**Table of Fermi velocity, formation energy and density of states near the Fermi level for crystals of space group Fd-3m**

We calculated the Fermi velocity, formation energy and density of states near the Fermi level of 8 crystals of space group Fd-3m with PBEsol as implemented in Quantum ESPRESSO, and the values are collected in the table. The values of mean atomic mass were taken from the formulas and were not part of the computed results.

```
crystal,mean Fermi velocity (×10⁵ m/s),formation energy (eV/atom),mean atomic mass (u),DOS within 0.2 eV of the Fermi level (states/eV per atom)
LiPb,6.33,-0.169,107.07,0.423
InAg,10.98,0.089,111.34,0.387
NaTl,7.01,-0.128,113.69,0.335
LiCd,10.41,-0.270,59.67,0.324
LiZn,10.20,-0.196,36.16,0.303
CdAg,14.89,-0.041,110.14,0.249
ZnAg,14.27,-0.004,86.62,0.244
LiIn,5.82,-0.301,60.88,0.225
```

The formation energy tended to be higher where the Fermi velocity was higher, with some exceptions. An exception was LiCd, whose Fermi velocity of 10.41 ×10⁵ m/s exceeded the 6.33 ×10⁵ m/s of LiPb, while its formation energy of -0.270 eV/atom was lower than the -0.169 eV/atom of LiPb. Another exception concerned CdAg and InAg. The Fermi velocity of CdAg, 14.89 ×10⁵ m/s, was higher than the 10.98 ×10⁵ m/s of InAg, whereas its formation energy, -0.041 eV/atom, was lower than the 0.089 eV/atom found for InAg. Grouping the crystals showed that the 3 that contain silver had an average Fermi velocity of 13.38 ×10⁵ m/s, while the remaining ones had an average of 7.95 ×10⁵ m/s.